# Values of maximum zone-centre phonon frequency without LO shift, density and volume per atom obtained for crystals that contain gallium

Using MACE with MACE-MPA-0, the maximum zone-centre phonon frequency without LO shift, density and volume per atom were computed for 9 crystals that contain gallium. The table below summarises the results. The column of mean atomic mass followed from the formula alone and was not part of the calculated results.

| crystal | mean atomic mass (u) | max. phonon at Γ, no LO shift (cm⁻¹) | density (g/cm³) | volume per atom (Å³) |
|---|---|---|---|---|
| GaAlSb2 (P3m1) | 85.1 | 279.31 | 4.73 | 29.858 |
| GaSb2P3 (P-6m2) | 67.7 | 208.03 | 4.36 | 25.794 |
| TaGaN2 (P3m1) | 69.7 | 601.29 | 9.24 | 12.526 |
| Sc2GaInSiO8 (Cm) | 33.1 | 740.43 | 4.68 | 11.738 |
| ScGa5N6 (R3) | 39.8 | 636.10 | 5.50 | 12.013 |
| GaPb3PO7 (P6_3mc) | 69.5 | 1023.29 | 6.62 | 17.427 |
| Mn3Ga2Fe3C2 (P-4m2) | 49.6 | 630.30 | 7.36 | 11.192 |
| YSc3Ga3In2Sb9 (P31m) | 97.7 | 204.25 | 6.13 | 26.481 |
| ScTaAlGa (Pmm2) | 80.7 | 272.56 | 7.75 | 17.279 |

A lower mean atomic mass was usually found in the crystals whose maximum zone-centre phonon frequency without LO shift was higher. Compared with GaSb2P3, GaAlSb2 had a higher maximum zone-centre phonon frequency without LO shift, 279.31 cm⁻¹ against 208.03 cm⁻¹, and yet a higher mean atomic mass, 85.1 u against 67.7 u, contrary to the tendency. The maximum zone-centre phonon frequency without LO shift ranged from 204.25 cm⁻¹ for YSc3Ga3In2Sb9 to 1023.29 cm⁻¹ for GaPb3PO7. A mean maximum zone-centre phonon frequency without LO shift of 230.53 cm⁻¹ was found for the 3 crystals that contain antimony, against 650.66 cm⁻¹ for the rest. It should be kept in mind that calculations of this kind did not establish that each crystal could be prepared, and some existed only in theory.